We calculated substitution energy and maximum atomic spin moment for 8 point defects in crystals that contain cobalt. All values come from r2SCAN calculations carried out in the unnamed plane-wave code.

| crystal | crystal structure | defect | substitution energy (eV) | max. spin moment of an atom (μB) |
|---|---|---|---|---|
| Al4CoNi3 | P4/mmm | Fe-doped, cell of 64 atoms | 0.723 | 1.21 |
| FeCo2Ge | Heusler | Al-doped, cell of 32 atoms | −1.039 | 3.12 |
| AlFeCo2 | Heusler | Si-doped, cell of 32 atoms | −0.404 | 2.98 |
| TaNb2Co3 | P4/mmm | W-doped, cell of 24 atoms | 0.773 | 1.73 |
| FeCo2Si | Heusler | Sb-doped, cell of 32 atoms | 2.365 | 3.17 |
| In2CoAu2 | P3m1 | Ga-doped, cell of 30 atoms | 0.125 | 1.73 |
| Fe2Co3Ge | P-3m1 | Ni-doped, cell of 36 atoms | 0.630 | 3.18 |
| TiAlCo2 | Heusler | Si-doped, cell of 32 atoms | −0.454 | 0.88 |

Knowing the maximum atomic spin moment of a crystal in this set says little about its substitution energy. Of all the entries, Ni-doped Fe2Co3Ge reaches the largest maximum atomic spin moment and Si-doped TiAlCo2 the smallest, with 3.18 μB and 0.88 μB respectively.